Below are maximum atomic spin moments for 10 crystals that contain oxygen, as obtained from calculations with r2SCAN in VASP 6.6.1. The geometries were taken from a previous relaxation with PBE+U. The column for mean atomic mass is computed from the formula alone.

| crystal | max. spin moment of an atom (μB) | mean atomic mass (u) |
|---|---|---|
| NiIr3O6 (Cmmm) | 1.64 | 73 |
| MnIn6Si2O9 (Fm-3m) | 3.43 | 52 |
| Cr2Co2Bi2O9 (P2_1/c) | 2.65 | 52 |
| Co2AgAsO4 (Pmn2_1) | 2.55 | 46 |
| CoAgGe2O6 (C2/c) | 3.03 | 41 |
| MnCr2Cd2O8 (Cm) | 4.41 | 39 |
| K2Mn6O7 (P4_2/mnm) | 4.45 | 35 |
| Mn3ZnNi4O12 (Im-3) | 3.76 | 33 |
| V2Mn9FeO16 (C2/m) | 4.49 | 32 |
| LiMn3O4 (C2/m) | 4.45 | 29 |

Maximum atomic spin moment and mean atomic mass tend to move in opposite directions here. Crystals with a larger maximum atomic spin moment mostly show a lower mean atomic mass. The tendency does not hold for MnIn6Si2O9 compared with Co2AgAsO4. With maximum atomic spin moment values of 3.43 μB and 2.55 μB, their mean atomic masses are 52 u and 46 u, so the mean atomic mass of MnIn6Si2O9 is higher. Of the crystals listed, 6 contain manganese. Their mean maximum atomic spin moment is 4.17 μB, against 2.47 μB for the others. Some of these crystals exist only on paper, and calculations of this kind cannot show whether all of them can be made.